The band gaps of crystals that contain chlorine

Calculations with HSE06@PBE in GPAW give the band gaps of the 11 crystals that contain chlorine listed in the table below. Before these calculations were made, the structures were relaxed with PBE, a different method. Unlike the other columns, the mean atomic mass is not calculated but follows from the formula alone.

| crystal | structure | band gap (eV) | mean atomic mass (u) |
|---|---|---|---|
| SrMgCl4 | Cmc2_1 | 6.23 | 42 |
| AgCl | zinc blende | 2.73 | 72 |
| Hg3S2Cl2 | I2_13 | 3.00 | 105 |
| Cs2CdPbCl6 | P4/mmm | 2.88 | 80 |
| Cs2SnICl5 | I4mm | 2.65 | 77 |
| BaSr3Cl4F4 | I4mm | 7.18 | 51 |
| K3ICl2 | P-6m2 | 4.28 | 53 |
| Rb4PbCl6 | R-3c | 5.38 | 69 |
| Cs4NbBiBr9Cl3 | Cm | 1.65 | 92 |
| BaCl2 | P-62m | 5.89 | 69 |
| K2ClF | Pma2 | 6.54 | 33 |

Of all the crystals in the table, BaSr3Cl4F4 has the largest band gap, 7.18 eV, and Cs4NbBiBr9Cl3 the smallest, 1.65 eV. On the whole, the mean atomic mass is lower where the band gap is larger. This is a tendency, not a strict law.

Exceptions exist, and Hg3S2Cl2 and Cs2SnICl5 provide one. Although Hg3S2Cl2 has the larger band gap of the two, 3.00 eV against 2.65 eV, its mean atomic mass of 105 u is higher than that of Cs2SnICl5, 77 u. Among the 3 crystals that contain caesium, the mean band gap is 2.39 eV. The remaining crystals have a mean of 5.15 eV.